A table of volume per atom, band gap and formation energy for crystals of space group Cm

We calculated the volume per atom, band gap and formation energy of 12 crystals of space group Cm with LDA. The calculations used SIESTA. The table gives the results.

```
crystal	volume per atom (Å³)	band gap (eV)	formation energy (eV/atom)
In2IBr	31.49	0.74	-0.8753
Cd6Te4SeS	30.81	0.32	-0.3796
AlGaIn2Sb2As2	27.98	0.00	-0.1916
Na2MgSnSe3S	27.88	0.81	-0.9087
Ga3AlAs4	22.50	0.68	-0.3613
Al2Ga4Se3S3	22.38	1.20	-0.7477
NbMoSn2Se3S5	21.73	0.00	-0.6408
BaSrZrHfO6	13.73	3.61	-3.8538
W3MoO12	13.62	0.78	-2.4711
Li3TaNb2O9	11.99	2.43	-2.9151
Ga3AlN4	10.93	2.69	-1.1965
TaW2CN2	10.14	0.00	-1.0023
```

The mean band gap is 2.27 eV among the 3 crystals that contain oxygen and 0.72 eV among the remaining ones. A trend links the two properties. When the band gap is larger, the formation energy is usually lower. Ga3AlAs4 and TaW2CN2 go against this trend. The band gap of Ga3AlAs4 is larger (0.68 eV against 0.00 eV). Yet its formation energy is higher: -0.3613 eV/atom against -1.0023 eV/atom.

LDA band gaps are usually lower than experimental ones.